### Calculated minimum direct gap, ionisation energy and electron affinity of films with (010) faces

We consider 8 films with (010) faces. For each of them, minimum direct gap, ionisation energy and electron affinity were calculated with LAK, using VASP 6.6.1. All crystal structures had been optimized with r2SCAN before the calculations.

```
crystal           crystal structure    film  minimum direct gap (eV)  ionisation energy (eV)  electron affinity (eV)
NaNO2(010)                     Imm2  13.6 Å                    2.414                     6.7                    4.34
Ta2O5(010)                     Cmmm  19.7 Å                    2.481                     5.9                    4.31
CuAgS(010)                     Cmcm  13.4 Å                    1.028                     4.9                    4.25
Sr3P4(010)                     Fdd2  12.9 Å                    1.278                     3.4                    2.16
PbSO3(010)                   P2_1/m   5.4 Å                    3.769                     6.5                    2.72
Al5SbAs2P2(010)                Imm2   4.0 Å                    1.794                     5.1                    3.37
Al2Ga3InSb6(010)                 Cm  19.7 Å                    0.875                     4.8                    3.89
MgCd2Te2Se(010)                  Cm   9.0 Å                    2.357                     5.9                    3.56
```

Of all the crystals, NaNO2(010) has the highest ionisation energy, with 6.7 eV. At the other end stands Sr3P4(010), with 3.4 eV. A tendency appears when we sort by the minimum direct gap. As the minimum direct gap becomes larger, the ionisation energy mostly becomes higher. An exception to the trend: Ta2O5(010) has a larger minimum direct gap than NaNO2(010) (2.481 eV against 2.414 eV), but a lower ionisation energy (5.9 eV against 6.7 eV). The mean ionisation energy depends on the group. It is 6.4 eV for the 3 crystals that contain oxygen. It is 4.8 eV for those that do not.